What follows is a table of 18 films with (10-10) faces together with their minimum direct gap and electron affinity. The values are not measured but calculated, using r2SCAN as implemented in GPAW.

| crystal | crystal structure | film | minimum direct gap (eV) | electron affinity (eV) |
|---|---|---|---|---|
| Cs2MgCdBr6(10-10) | P-3m1 | 13.1 Å | 4.055 | 2.05 |
| AlN(10-10) | wurtzite | 13.5 Å | 3.384 | 2.55 |
| SiO2(10-10) | R32 | 4.6 Å | 4.465 | 2.97 |
| Ge(10-10) | P6_3/mmc | 10.4 Å, H-capped | 1.008 | 3.50 |
| SiGe(10-10) | wurtzite | 13.6 Å, H-capped | 0.933 | 3.52 |
| InAs(10-10) | wurtzite | 3.7 Å | 1.721 | 3.57 |
| ZnPbSeS(10-10) | P6_3mc | 3.4 Å | 2.019 | 3.69 |
| AlAs(10-10) | wurtzite | 6.9 Å | 2.214 | 3.71 |
| Ga6SbAs5(10-10) | P31m | 12.1 Å | 1.434 | 3.84 |
| GaSb(10-10) | wurtzite | 14.9 Å | 0.867 | 3.98 |
| HfGeO4(10-10) | P6_3mc | 5.2 Å | 1.526 | 4.37 |
| HgS(10-10) | wurtzite | 3.6 Å | 1.203 | 4.37 |
| HgSe(10-10) | P3_121 | 6.2 Å | 1.319 | 4.40 |
| HgTe(10-10) | wurtzite | 12.0 Å | 0.690 | 4.43 |
| BP(10-10) | wurtzite | 13.8 Å | 1.656 | 4.43 |
| CdCN2(10-10) | R-3m | 6.1 Å | 0.802 | 4.62 |
| CdS(10-10) | NiAs type | 6.6 Å | 1.245 | 4.65 |
| InN(10-10) | wurtzite | 12.2 Å | 0.339 | 4.86 |

- Of the crystals listed, InN(10-10) has the largest electron affinity, 4.86 eV, and Cs2MgCdBr6(10-10) the smallest, at 2.05 eV.
- A tendency can be seen between the two properties, in that a larger electron affinity usually comes with a smaller minimum direct gap.
- The tendency does not hold everywhere. Compared with SiGe(10-10), BP(10-10) has the larger electron affinity (4.43 eV against 3.52 eV) but a minimum direct gap that is larger, 1.656 eV against 0.933 eV.